Here are bulk modulus, Fermi velocity, elastic constant C44 and mean nearest-neighbour distance for 6 crystals that contain lutetium. Every value was calculated with rev-vdW-DF2, using CP2K 2026.2.

```
crystal             bulk modulus (GPa)  mean Fermi velocity (×10⁵ m/s)  C44 (GPa)  mean nearest-neighbour distance (Å)
LuIn3 (Cu3Au type)               56.85                            7.95         27                                 3.24
LuMg3 (Cu3Au type)               40.41                            5.25         39                                 3.25
LuGa3 (Cu3Au type)               69.35                            8.09         39                                 2.96
LuZn (CsCl type)                 69.43                            4.01         54                                 3.00
LuH2 (fluorite)                  99.00                            7.15         81                                 2.15
LuPd3 (Cu3Au type)              151.79                            3.99         85                                 2.87
```

LuPd3 has the highest elastic constant C44 here (85 GPa), and LuIn3 the lowest (27 GPa). There is a tendency for elastic constant C44 and bulk modulus to rise together: where the elastic constant C44 is higher, the bulk modulus is usually higher too. Not every crystal follows the trend. For LuMg3 the elastic constant C44 is 39 GPa, higher than the 27 GPa of LuIn3, and still its bulk modulus (40.41 GPa) is lower than that of LuIn3 (56.85 GPa).